### Sheets that contain tellurium: electron affinity, band gap and ionisation energy

The electron affinity, band gap and ionisation energy of 6 sheets that contain tellurium were calculated with RPBE, using SIESTA, and are given in the table. All structures had been relaxed with PBEsol before these calculations.

| crystal | electron affinity (eV) | band gap (eV) | ionisation energy (eV) |
|---|---|---|---|
| Ga2Sb4Te9 | 4.2 | 0.25 | 4.448 |
| In2Sb4Te9 | 4.5 | 0.16 | 4.661 |
| Sc2Sb4Te9 | 3.9 | 0.80 | 4.746 |
| Bi2Sb4Te9 | 4.0 | 0.85 | 4.829 |
| Y2Sb4Te9 | 3.9 | 1.09 | 4.962 |
| InTe | 3.4 | 1.89 | 5.279 |

- In2Sb4Te9 has the largest electron affinity at 4.5 eV. InTe has the smallest electron affinity at 3.4 eV.
- On the whole, band gap runs against electron affinity: the larger the electron affinity, the smaller the band gap, with exceptions.
- Bi2Sb4Te9 and Sc2Sb4Te9 go against this: Bi2Sb4Te9 has the larger electron affinity (4.0 eV against 3.9 eV) but the larger band gap (0.85 eV against 0.80 eV).